**Effective electron mass, Poisson's ratio and elastic constant C44 in crystals that contain beryllium, computed values**

For 18 crystals that contain beryllium, effective electron mass, Poisson's ratio and elastic constant C44 were computed using PBE in VASP, and the results are collected below. Unlike the other columns, the mean atomic mass needs no calculation, only the formula.

<table>
<tr><th>crystal</th><th>structure</th><th>electron mass (mₑ)</th><th>Poisson's ratio</th><th>mean atomic mass (u)</th><th>C44 (GPa)</th></tr>
<tr><td>Mg2BeCd2Te5</td><td>R3m</td><td>0.1</td><td>0.334</td><td>92</td><td>12.3</td></tr>
<tr><td>BeCd2Te2Se</td><td>P3m1</td><td>0.1</td><td>0.325</td><td>95</td><td>14.1</td></tr>
<tr><td>BeCd2TeSe2</td><td>P3m1</td><td>0.1</td><td>0.322</td><td>87</td><td>16.4</td></tr>
<tr><td>LiBeAs</td><td>P6_3/mmc</td><td>0.3</td><td>0.210</td><td>30</td><td>17.2</td></tr>
<tr><td>Be2Cd2Te3Se</td><td>R3m</td><td>0.1</td><td>0.293</td><td>88</td><td>19.4</td></tr>
<tr><td>Be2Hg2SeS3</td><td>P3m1</td><td>0.1</td><td>0.322</td><td>74</td><td>22.5</td></tr>
<tr><td>BeCdSeS</td><td>P3m1</td><td>0.2</td><td>0.324</td><td>58</td><td>22.8</td></tr>
<tr><td>Zn2BeHgS4</td><td>P3m1</td><td>0.2</td><td>0.308</td><td>59</td><td>26.4</td></tr>
<tr><td>BeHgS2</td><td>R3m</td><td>0.1</td><td>0.311</td><td>68</td><td>28.8</td></tr>
<tr><td>Zn2BeSeS2</td><td>P3m1</td><td>0.2</td><td>0.288</td><td>47</td><td>30.7</td></tr>
<tr><td>Be2HgTe2Se</td><td>I-4m2</td><td>0.1</td><td>0.279</td><td>92</td><td>33.5</td></tr>
<tr><td>Zn6BeCdS8</td><td>P-42m</td><td>0.2</td><td>0.299</td><td>48</td><td>43.3</td></tr>
<tr><td>Be4CdSe5</td><td>I-4m2</td><td>0.2</td><td>0.258</td><td>54</td><td>44.9</td></tr>
<tr><td>ZnBe3Se4</td><td>P-43m</td><td>0.4</td><td>0.242</td><td>51</td><td>55.0</td></tr>
<tr><td>BaBe3O4</td><td>P-62c</td><td>0.5</td><td>0.259</td><td>29</td><td>55.9</td></tr>
<tr><td>ZnBeS2</td><td>I-42d</td><td>0.4</td><td>0.256</td><td>35</td><td>60.5</td></tr>
<tr><td>BeCdSi2P4</td><td>I-4</td><td>0.4</td><td>0.242</td><td>38</td><td>65.8</td></tr>
<tr><td>MgBe3O4</td><td>I-42m</td><td>0.5</td><td>0.266</td><td>14</td><td>141.9</td></tr>
</table>

Broadly, where the elastic constant C44 is higher, the effective electron mass is larger too. Compare Be2HgTe2Se with LiBeAs. The elastic constant C44 of Be2HgTe2Se is 33.5 GPa, that of LiBeAs 17.2 GPa, and yet the effective electron mass of Be2HgTe2Se (0.1 mₑ) is smaller than that of LiBeAs (0.3 mₑ). Splitting the table, the 5 crystals that contain tellurium give a mean elastic constant C44 of 19.1 GPa, and the remaining ones 47.4 GPa.